## Crystals that contain indium: calculated density and mean nearest-neighbour distance

For 16 crystals that contain indium, the density and mean nearest-neighbour distance listed here were calculated with PBEsol, using GPAW 26.7.0. As for the mean atomic mass, it follows from the formula and involves no calculation.

| crystal | structure | density (g/cm³) | mean atomic mass (u) | mean nearest-neighbour distance (Å) |
|---|---|---|---|---|
| InAlN2 | Pmc2_1 | 5.525 | 42.45 | 1.9604 |
| InN | NiAs type | 8.317 | 64.41 | 2.3448 |
| In4PN3 | P-43m | 6.275 | 66.53 | 2.2292 |
| ZnIn2SnP4 | Amm2 | 4.695 | 67.20 | 2.4421 |
| Al3InPd2 | Fmm2 | 6.685 | 68.10 | 2.6316 |
| InBAs2 | P-4m2 | 5.716 | 68.87 | 2.2698 |
| AlInSe3 | R-3 | 5.525 | 75.74 | 2.5646 |
| In2AsN | R3m | 6.246 | 79.64 | 2.2867 |
| TaInC2 | P6_3mc | 8.837 | 79.95 | 2.0516 |
| AlIn5As6 | P3m1 | 5.347 | 87.55 | 2.5851 |
| Al2InPt | P-3m1 | 7.562 | 90.97 | 2.5696 |
| GaInSbAs | P2 | 5.583 | 95.31 | 2.5828 |
| In2Cu | Amm2 | 7.623 | 97.73 | 2.7391 |
| ScInGeTe4 | I-4m2 | 6.094 | 106.12 | 2.9042 |
| GaInHgTe4 | I-4 | 6.536 | 127.93 | 2.6889 |
| InBi | zinc blende | 7.144 | 161.90 | 2.9021 |

Between InAlN2 and ScInGeTe4 lies the full spread in mean nearest-neighbour distance, from 1.9604 Å to 2.9042 Å. Crystals with a higher mean atomic mass mostly have a larger mean nearest-neighbour distance as well. Against this tendency, TaInC2 has a higher mean atomic mass than ZnIn2SnP4 (79.95 u against 67.20 u) but a smaller mean nearest-neighbour distance (2.0516 Å against 2.4421 Å).